**Mean nearest-neighbour distance, bulk modulus and density of crystals that contain silicon**

The mean nearest-neighbour distance, bulk modulus and density tabulated here were calculated for 11 crystals that contain silicon. The calculations used HSE06 and were run in the unnamed code.

\begin{tabular}{lrrrr}
\hline
crystal & structure & mean nearest-neighbour distance (Å) & bulk modulus (GPa) & density (g/cm³) \\
\hline
HfMoSi2C4 & P3m1 & 1.94 & 201 & 6.5 \\
ZnSiP2 & P-4m2 & 2.30 & 93 & 3.4 \\
NiPtSi2 & Pmn2\_1 & 2.34 & 188 & 9.6 \\
ZnCo2Si & P4/mmm & 2.36 & 210 & 8.2 \\
NiSiGe & P4/nmm & 2.37 & 142 & 6.3 \\
PdPtSi2 & Pmn2\_1 & 2.42 & 183 & 10.1 \\
Ti2WSi2 & P4/mbm & 2.46 & 200 & 7.7 \\
MgZn7Si4 & P-43m & 2.57 & 73 & 4.7 \\
Pt2SiGe3 & Pn-3m & 2.58 & 142 & 10.0 \\
BaMgSi3 & I-4m2 & 2.81 & 52 & 3.7 \\
Ba6SiGeO2 & P4/mmm & 2.90 & 42 & 5.1 \\
\hline
\end{tabular}

Of the crystals listed, Ba6SiGeO2 has the largest mean nearest-neighbour distance, at 2.90 Å, and HfMoSi2C4 the smallest mean nearest-neighbour distance, at 1.94 Å. There is a general tendency for the bulk modulus to be lower where the mean nearest-neighbour distance is larger, although the pattern is not strict. One departure from the trend involves Ti2WSi2 and ZnSiP2. The mean nearest-neighbour distance is 2.46 Å for Ti2WSi2 and 2.30 Å for ZnSiP2, whereas the bulk modulus is 200 GPa and 93 GPa respectively, so the bulk modulus of Ti2WSi2 is higher despite its larger mean nearest-neighbour distance. Although the mean nearest-neighbour distance of ZnCo2Si (2.36 Å) is close to that of NiSiGe (2.37 Å), their bulk moduli differ markedly: 210 GPa against 142 GPa.